**Calculated maximum atomic spin moment, Fermi velocity and degree of spin polarisation near the Fermi level of crystals of space group Cmmm**

Calculations with LDA (VWN) in FLEUR MaX-R8.1 give the maximum atomic spin moment, Fermi velocity and degree of spin polarisation near the Fermi level for each of the 6 crystals of space group Cmmm in the table. The structures used here come from an earlier relaxation with PBEsol.

\begin{tabular}{lrrr}
\hline
crystal & max. spin moment of an atom (μB) & mean Fermi velocity (×10⁵ m/s) & degree of spin polarisation (\%) \\
\hline
MnNi2Pt & 3.321 & 2.82 & 3 \\
FePt3 & 3.068 & 3.72 & 34 \\
Fe2PdPt & 2.839 & 4.18 & 43 \\
Ni2PdPt & 0.631 & 2.46 & 49 \\
FeNi2Pt & 2.866 & 2.73 & 58 \\
FeCo & 2.477 & 3.21 & 61 \\
\hline
\end{tabular}

With 3.321 μB, the maximum atomic spin moment of MnNi2Pt is the largest in the table. The maximum atomic spin moment of Ni2PdPt, 0.631 μB, is the smallest. There is a general trend in the table. When the maximum atomic spin moment is larger, the degree of spin polarisation near the Fermi level is in most cases lower. Compare FeNi2Pt with Fe2PdPt: the maximum atomic spin moment is larger for FeNi2Pt (2.866 μB) than for Fe2PdPt (2.839 μB), while the degree of spin polarisation near the Fermi level of FeNi2Pt (58 %) is higher than that of Fe2PdPt (43 %). This is an exception to the tendency.